Table: minimum direct gap, energy above the bulk and ionisation energy of sheets that contain selenium

For 12 sheets that contain selenium, the table lists minimum direct gap, energy above the bulk and ionisation energy. These are calculated values, obtained with rVV10 in the unnamed code.

```
crystal,form,minimum direct gap (eV),energy above the bulk (J/m²),ionisation energy (eV)
PbSeO3,3 layers,2.85,1.020,5.99
SnSe,3 layers,0.90,0.525,4.56
SbSe2,4 layers,0.78,0.509,4.95
PtSe2,single layer,1.44,0.508,5.79
Sb2Se3,2 layers,0.82,0.501,5.24
Mo5Te2Se8,single layer,1.31,0.443,5.31
MoTeSe,3 layers,1.04,0.442,4.99
HfSe2,4 layers,1.40,0.376,5.65
ScSiSe3,4 layers,1.32,0.369,6.26
Sc2Ge2Se5,single layer,1.07,0.347,6.08
Al2Se5,single layer,1.53,0.330,5.56
GaSe,3 layers,0.87,0.324,5.43
```

PbSeO3 has the largest minimum direct gap in the table, at 2.85 eV, and SbSe2 the smallest, at 0.78 eV. In most cases a larger minimum direct gap goes with a higher ionisation energy, although there are exceptions. Al2Se5 goes against this: its minimum direct gap is larger than that of Sc2Ge2Se5 (1.53 eV against 1.07 eV), yet its ionisation energy is lower (5.56 eV against 6.08 eV). Comparing PbSeO3 with ScSiSe3 turns up another exception. The minimum direct gap of PbSeO3 is larger at 2.85 eV, against 1.32 eV for ScSiSe3, whereas its ionisation energy is lower, at 5.99 eV against 6.26 eV.